Crystals of space group P3m1: effective hole mass, minimum direct gap and volume per atom

For this table I ran VASP 6.6.1 with PBE+D3(BJ) on 8 crystals of space group P3m1 and took their effective hole mass, minimum direct gap and volume per atom from the output.

\begin{tabular}{lrrr}
\hline
crystal & hole mass (mₑ) & minimum direct gap (eV) & volume per atom (Å³) \\
\hline
GeSnSeS3 & 0.63 & 0.80 & 21.6 \\
MgZn3Se2S2 & 0.35 & 1.77 & 21.8 \\
Al2Ga5InS8 & 0.57 & 1.45 & 21.9 \\
Mg8Se3S5 & 0.76 & 2.73 & 23.5 \\
MgHgS2 & 0.34 & 0.85 & 24.0 \\
AlGa2InSe4 & 0.28 & 0.86 & 25.6 \\
Al8Te4Se3S & 0.35 & 1.14 & 27.0 \\
ZnCdTeSe & 0.20 & 0.74 & 28.5 \\
\hline
\end{tabular}

Of all the crystals here, ZnCdTeSe has the largest volume per atom, 28.5 Å³, and GeSnSeS3 the smallest volume per atom, 21.6 Å³. Where the volume per atom is larger, the effective hole mass is mostly smaller. An exception I noticed is Mg8Se3S5: its volume per atom of 23.5 Å³ is above the 21.8 Å³ of MgZn3Se2S2, but its effective hole mass, 0.76 mₑ, is larger than the 0.35 mₑ I get for MgZn3Se2S2. With a volume per atom of 21.6 Å³, GeSnSeS3 is close to MgZn3Se2S2 at 21.8 Å³. Their effective hole masses, though, are 0.63 mₑ and 0.35 mₑ.